The ionisation energy and band gap given here for 14 sheets that contain sulfur were obtained by calculation, with HSE06 as the method and VASP 6.6.1 as the code. The geometries entering the workflow had already been relaxed using PBE, not the method of the property calculations.

| crystal | ionisation energy (eV) | band gap (eV) |
|---|---|---|
| ZrHfTeSeS2 | 5.7 | 0.67 |
| GeSn2S6 | 7.3 | 2.09 |
| Hf3Se5S | 6.2 | 1.43 |
| ZnS | 6.8 | 3.83 |
| TiS3 | 5.8 | 1.15 |
| ZrS2 | 7.0 | 2.02 |
| PtSnSe3S | 6.1 | 1.55 |
| Zr2Hf2Se5S3 | 6.3 | 1.39 |
| Hf2SnSeS5 | 6.9 | 1.61 |
| MnPS3 | 6.4 | 1.97 |
| GaInS2 | 6.9 | 2.78 |
| Bi3Sb3Se5S4 | 6.1 | 1.15 |
| TaRhS4 | 6.4 | 1.11 |
| Zr2Se3S | 6.3 | 1.25 |

Comparing the columns shows that a larger band gap mostly accompanies a higher ionisation energy, even if the pattern has exceptions. One exception is TaRhS4 compared with PtSnSe3S. Although the ionisation energy of TaRhS4 is higher, at 6.4 eV against 6.1 eV, its band gap of 1.11 eV is smaller than the 1.55 eV of PtSnSe3S.